## Crystals of space group P-4m2: minimum optical phonon frequency, density and volume per atom

The minimum optical phonon frequency, density and volume per atom given here for 15 crystals of space group P-4m2 are computed values. They come from SevenNet-l3i5 calculations carried out with SevenNet. The mean atomic mass is derived from the formula of each crystal. It is not an output of the calculations.

```json
[
  {"crystal": "MnCoNi3Pd3", "min. optical phonon at Γ (cm⁻¹)": 93, "density (g/cm³)": 9.8, "volume per atom (Å³)": 12.97, "mean atomic mass (u)": 76.15},
  {"crystal": "HfSnO4", "min. optical phonon at Γ (cm⁻¹)": 40, "density (g/cm³)": 8.6, "volume per atom (Å³)": 11.69, "mean atomic mass (u)": 60.20},
  {"crystal": "BiSbO4", "min. optical phonon at Γ (cm⁻¹)": -186, "density (g/cm³)": 8.5, "volume per atom (Å³)": 12.92, "mean atomic mass (u)": 65.79},
  {"crystal": "HfSnN2F2", "min. optical phonon at Γ (cm⁻¹)": 84, "density (g/cm³)": 8.4, "volume per atom (Å³)": 12.00, "mean atomic mass (u)": 60.53},
  {"crystal": "HfTiO4", "min. optical phonon at Γ (cm⁻¹)": -114, "density (g/cm³)": 7.5, "volume per atom (Å³)": 10.67, "mean atomic mass (u)": 48.39},
  {"crystal": "InNiSb2", "min. optical phonon at Γ (cm⁻¹)": 30, "density (g/cm³)": 6.1, "volume per atom (Å³)": 28.21, "mean atomic mass (u)": 104.26},
  {"crystal": "In3AuP2Te2", "min. optical phonon at Γ (cm⁻¹)": 18, "density (g/cm³)": 5.9, "volume per atom (Å³)": 30.34, "mean atomic mass (u)": 107.32},
  {"crystal": "YNbO4", "min. optical phonon at Γ (cm⁻¹)": -204, "density (g/cm³)": 5.8, "volume per atom (Å³)": 11.78, "mean atomic mass (u)": 40.97},
  {"crystal": "NbVO4", "min. optical phonon at Γ (cm⁻¹)": -164, "density (g/cm³)": 5.5, "volume per atom (Å³)": 10.37, "mean atomic mass (u)": 34.64},
  {"crystal": "La2I2NCl", "min. optical phonon at Γ (cm⁻¹)": -170, "density (g/cm³)": 5.5, "volume per atom (Å³)": 29.17, "mean atomic mass (u)": 96.85},
  {"crystal": "In4AsP3", "min. optical phonon at Γ (cm⁻¹)": 58, "density (g/cm³)": 4.8, "volume per atom (Å³)": 27.18, "mean atomic mass (u)": 78.39},
  {"crystal": "YNbS2O2", "min. optical phonon at Γ (cm⁻¹)": -189, "density (g/cm³)": 4.6, "volume per atom (Å³)": 16.71, "mean atomic mass (u)": 46.32},
  {"crystal": "NaIn3P2Te2", "min. optical phonon at Γ (cm⁻¹)": 33, "density (g/cm³)": 4.4, "volume per atom (Å³)": 32.37, "mean atomic mass (u)": 85.57},
  {"crystal": "Al3GaSb2P2", "min. optical phonon at Γ (cm⁻¹)": 62, "density (g/cm³)": 3.8, "volume per atom (Å³)": 24.86, "mean atomic mass (u)": 57.02},
  {"crystal": "MgZnS2", "min. optical phonon at Γ (cm⁻¹)": 102, "density (g/cm³)": 2.9, "volume per atom (Å³)": 21.65, "mean atomic mass (u)": 38.45}
]
```

The minimum optical phonon frequency of MgZnS2 is the highest in this set, at 102 cm⁻¹. At the other end, YNbO4 has a minimum optical phonon frequency of -204 cm⁻¹. No clear trend links the minimum optical phonon frequency to the volume per atom here. Negative values in the phonon table stand for imaginary frequencies. An imaginary frequency shows that the structure is not stable in this form.